## Computed values of density, density of states near the Fermi level and volume per atom: crystals that contain strontium

The table lists density, density of states near the Fermi level and volume per atom for 9 crystals that contain strontium, calculated with r2SCAN-L in VASP. The mean atomic mass is not a calculated result. It follows from the chemical formula.

```
crystal           structure  mean atomic mass (u)  density (g/cm³)  DOS within 0.2 eV of the Fermi level (states/eV per atom)  volume per atom (Å³)
SrLaTi2O6             I-42m                    42            5.744                                                        0.3                 12.09
SrLaNb2O6             I-42m                    51            6.394                                                        0.4                 13.20
SrLiO2               P4/mmm                    32            3.977                                                        0.9                 13.21
SrCuO2               P4/mmm                    46            5.715                                                        0.2                 13.31
SrLaZr2O6             I-42m                    50            5.991                                                        0.4                 14.00
SrAgO2               P4/mmm                    57            6.305                                                        0.2                 14.98
SrSnS3     cubic perovskite                    61            4.014                                                        0.4                 25.03
SrMg3                 Fm-3m                    40            2.418                                                        0.6                 27.56
SrSnSe3    cubic perovskite                    89            4.984                                                        0.5                 29.53
```

Crystals with a higher density of states near the Fermi level tend to have a lower density. The tendency does not hold in every case. Compare SrLaNb2O6 and SrCuO2: the former has the higher density of states near the Fermi level (0.4 states/eV per atom against 0.2 states/eV per atom), but its density is higher (6.394 g/cm³ against 5.715 g/cm³).